# Crystals that contain titanium: volume per atom, product of resistivity and mean free path, formation energy and Drude plasma energy

The table below gives the volume per atom, product of resistivity and mean free path, formation energy and Drude plasma energy of 6 crystals that contain titanium, calculated with PBEsol in GPAW.

| crystal | structure | volume per atom (Å³) | resistivity × mean free path (×10⁻¹⁶ Ω m²) | formation energy (eV/atom) | Drude plasma energy (eV) |
|---|---|---|---|---|---|
| TiSi2 | fluorite | 16.95 | 7.7 | 0.10 | 5.24 |
| TiNbAlW | P4mm | 16.13 | 21.4 | -0.23 | 2.90 |
| TiTaAl2 | Pmmm | 16.07 | 10.0 | -0.32 | 5.11 |
| Ti2Pd | I4/mmm | 15.56 | 11.2 | -0.46 | 4.51 |
| TiCu | P4/mmm | 13.70 | 5.3 | -0.06 | 6.49 |
| HfTiC2 | P4/mmm | 11.23 | 25.2 | -0.88 | 3.51 |

Crystals with a larger volume per atom tend, on the whole, to have a higher formation energy as well. This does not hold for TiTaAl2 and TiCu. The volume per atom of TiTaAl2 is larger, at 16.07 Å³ against 13.70 Å³, but its formation energy is lower, at -0.32 eV/atom against -0.06 eV/atom.